For 9 films with (100) faces, the density of states near the Fermi level and mean nearest-neighbour distance were calculated with PBEsol in Quantum ESPRESSO. The values are collected in the following table.

```
crystal         crystal structure                   film  DOS within 0.2 eV of the Fermi level (states/eV per atom)  mean nearest-neighbour distance (Å)
MgSc2V2Cd(100)               Cmmm                  7.6 Å                                                      1.329                                 2.61
ZrTa2(100)                 I4/mmm                  5.0 Å                                                      1.064                                 2.76
HfTiN2(100)                  C2/m                  4.6 Å                                                      0.724                                 2.06
Mo2SiC(100)                Pmn2_1                  4.5 Å                                                      0.677                                 2.11
Co3BP2(100)                     –  8 Å, B at the surface                                                      0.613                                 2.10
TiNiSi2(100)                 Pmmn                  9.6 Å                                                      0.581                                 2.34
W2MoSi6(100)                 Fmmm                  4.5 Å                                                      0.576                                 2.53
PtBi2(100)                 I4/mmm                  5.1 Å                                                      0.538                                 2.86
SrNiCuAs2(100)              I-4m2                  8.3 Å                                                      0.442                                 2.48
```

Knowing the density of states near the Fermi level of a crystal in this table gives no clear indication of its mean nearest-neighbour distance. The mean nearest-neighbour distance ranges from 2.06 Å for HfTiN2(100) to 2.86 Å for PtBi2(100).